# Crystals of space group P4/mmm that contain oxygen and their computed band gap and lattice parameter a

For 9 crystals of space group P4/mmm that contain oxygen I ran PBE+rVV10L calculations in VASP. The table shows the resulting band gap and lattice parameter a. The mean atomic mass in the table is taken from the formula and is not a calculation result.

\begin{tabular}{lrrr}
\hline
crystal & band gap (eV) & mean atomic mass (u) & a (Å) \\
\hline
GaCuO2 & 0.00 & 41.32 & 3.149 \\
HfTiPb2O6 & 1.63 & 73.68 & 4.061 \\
Ba2ZrTaO6 & 0.00 & 64.28 & 4.154 \\
Ca2FeCuO4 & 0.00 & 32.94 & 3.871 \\
Sr2TiSnO6 & 1.85 & 43.78 & 4.024 \\
NaGaO2 & 0.00 & 31.18 & 3.140 \\
NaInO & 0.00 & 51.27 & 3.378 \\
Ba2TiTaO6 & 0.00 & 59.95 & 4.073 \\
Ba2TaGaO6 & 1.13 & 62.13 & 4.050 \\
\hline
\end{tabular}

I see a tendency for a larger lattice parameter a to come with a higher mean atomic mass, with a few entries that don't follow it. It doesn't hold for every pair. For Ba2ZrTaO6 I get a lattice parameter a of 4.154 Å and a mean atomic mass of 64.28 u, for HfTiPb2O6 a lattice parameter a of 4.061 Å and a mean atomic mass of 73.68 u, so Ba2ZrTaO6 has the larger lattice parameter a but its mean atomic mass is lower. Sr2TiSnO6 and Ba2TaGaO6 are a good example that a similar lattice parameter a doesn't mean a similar mean atomic mass. The lattice parameter a values are 4.024 Å and 4.050 Å, the mean atomic mass values 43.78 u and 62.13 u.